Calculated maximum shift of a host atom and outward shift of the neighbours of silicon vacancies in crystals that contain nitrogen

Listed below are 6 silicon vacancies in crystals that contain nitrogen together with their maximum shift of a host atom and outward shift of the neighbours. These values were obtained from calculations with PBE performed in VASP.

```
crystal    crystal structure                                      defect  max. shift of a host atom (Å)  mean outward shift of neighbours (Å)
ZnSiN2                  P3m1                Si vacancy, cell of 35 atoms                          1.393                                  1.39
Si2GeN4                 Imma  Si vacancy (4-fold site), cell of 27 atoms                          0.440                                  0.31
SiGeN2O                   Cm                Si vacancy, cell of 29 atoms                          0.378                                  0.13
Si4SN4O                   Cm  Si vacancy (4-fold site), cell of 29 atoms                          0.377                                  0.15
Si4GeSnN8                 Pm  Si vacancy (site 4 of 4), cell of 27 atoms                          0.299                                  0.01
Si3N4                  Fd-3m  Si vacancy (6-fold site), cell of 27 atoms                          0.200                                  0.15
```

- The outward shift of the neighbours and the maximum shift of a host atom tended to rise together: where the outward shift of the neighbours was larger, the maximum shift of a host atom was usually larger as well.
- This did not hold for the Si vacancy in Si3N4 and the Si vacancy in SiGeN2O. The outward shift of the neighbours of the Si vacancy in Si3N4, 0.15 Å, exceeded that of the Si vacancy in SiGeN2O, 0.13 Å, but the maximum shift of a host atom of the Si vacancy in Si3N4 was smaller, at 0.200 Å against 0.378 Å.
- The maximum shift of a host atom was largest for the Si vacancy in ZnSiN2, at 1.393 Å, and smallest for the Si vacancy in Si3N4, at 0.200 Å.